**Formation energies in crystals of four elements**

I ran PBEsol calculations in VASP on 6 crystals of four elements to get their formation energies. The table gives the results. The mean atomic mass is not a result of the calculations. It follows directly from the formula.

| crystal | formation energy (eV/atom) | mean atomic mass (u) |
|---|---|---|
| Ga5Sb2AsN2 (C2) | -0.1219 | 70 |
| MnCoNi5Pt (Immm) | -0.0624 | 75 |
| Ba4Hf3NbO12 (Im-3m) | -3.3357 | 68 |
| LuY5Ta2O14 (C2/m) | -3.4848 | 55 |
| ScNb2VO8 (C222) | -2.8463 | 34 |
| Li2Nb2Te3O3 (R3) | -1.2734 | 63 |

Of all entries, MnCoNi5Pt comes out with the highest formation energy (-0.0624 eV/atom), while LuY5Ta2O14 has the lowest (-3.4848 eV/atom). On the whole, the mean atomic mass is higher where the formation energy is higher. Compare ScNb2VO8 with Ba4Hf3NbO12: the first has the higher formation energy (-2.8463 eV/atom against -3.3357 eV/atom) and still the lower mean atomic mass (34 u against 68 u).